**Calculated effective hole mass and formation energy for crystals that contain indium**

Using VASP 6.6.1 with HSE06, the effective hole mass and formation energy were calculated for 16 crystals that contain indium, and the results are collected in the table below.

\begin{tabular}{lrrr}
\hline
crystal & structure & hole mass (mₑ) & formation energy (eV/atom) \\
\hline
GaIn6Sb7 & R3 & 0.05 & -0.227 \\
Al3Ga2InSb6 & P3m1 & 0.18 & -0.243 \\
In3Ru & P4\_2/mnm & 0.30 & -0.294 \\
InHgPSe & R3m & 0.15 & -0.330 \\
InAg2BS4 & I-4 & 0.76 & -0.430 \\
InCdAsTe & R3m & 0.09 & -0.434 \\
ZnInAsSe & R3m & 0.16 & -0.575 \\
ZnInCdCuS4 & I-4 & 0.57 & -0.729 \\
ZnIn2SeS3 & Cm & 0.47 & -0.740 \\
Li2InBS4 & I-4 & 0.70 & -0.943 \\
Mg2InCuS4 & I-42m & 0.71 & -1.079 \\
Na2InH4BrO4 & P4/nmm & 1.73 & -1.385 \\
CaInAsO & P6\_3mc & 0.24 & -1.529 \\
Ba2GaIn3O8 & P3 & 0.98 & -1.937 \\
InAsF6 & R-3 & 3.76 & -2.176 \\
InPF6 & R-3 & 3.71 & -2.569 \\
\hline
\end{tabular}

On the whole, the effective hole mass tends to be smaller where the formation energy is higher. An exception is InAg2BS4: its formation energy is higher than that of CaInAsO (−0.430 eV/atom against −1.529 eV/atom), yet its effective hole mass is larger (0.76 mₑ against 0.24 mₑ). Likewise, Al3Ga2InSb6 does not follow the pattern when it is compared with InCdAsTe. With −0.243 eV/atom for Al3Ga2InSb6 and −0.434 eV/atom for InCdAsTe, Al3Ga2InSb6 has the higher formation energy, but its effective hole mass is larger (0.18 mₑ against 0.09 mₑ).